We ran LDA calculations in ABINIT on 13 crystals with the Heusler structure and collected their density of states near the Fermi level and Fermi velocity in the table below. Keep in mind that the geometries were taken from a PBEsol relaxation done beforehand. The mean atomic mass column is taken from the formula, not from any of the runs.

| crystal | DOS within 0.2 eV of the Fermi level (states/eV per atom) | mean Fermi velocity (×10⁵ m/s) | mean atomic mass (u) |
|---|---|---|---|
| Zn2CdAg | 0.189 | 15.140 | 88 |
| MgZn2Ag | 0.244 | 12.679 | 66 |
| LiIn2Pt | 0.255 | 10.725 | 108 |
| LiIn2Pd | 0.266 | 10.342 | 86 |
| LiIn2Rh | 0.368 | 9.023 | 85 |
| TaWMo2 | 0.462 | 7.286 | 139 |
| TaNb2W | 1.020 | 6.312 | 138 |
| MnCo2Si | 0.359 | 4.499 | 50 |
| Sc2ZnPd | 0.653 | 4.376 | 65 |
| Ti2TaW | 1.766 | 4.064 | 115 |
| TaCu2W | 1.130 | 2.930 | 123 |
| Zr2ZnPd | 1.374 | 2.770 | 89 |
| Co2NiSi | 1.414 | 1.687 | 51 |

The highest Fermi velocity belongs to Zn2CdAg, with 15.140 ×10⁵ m/s, and the lowest Fermi velocity to Co2NiSi, with 1.687 ×10⁵ m/s. Where the density of states near the Fermi level is higher, the Fermi velocity is usually lower. Take TaWMo2 (density of states near the Fermi level 0.462 states/eV per atom, Fermi velocity 7.286 ×10⁵ m/s) and MnCo2Si (density of states near the Fermi level 0.359 states/eV per atom, Fermi velocity 4.499 ×10⁵ m/s). The first has the higher density of states near the Fermi level, but its Fermi velocity is higher, which goes against the trend.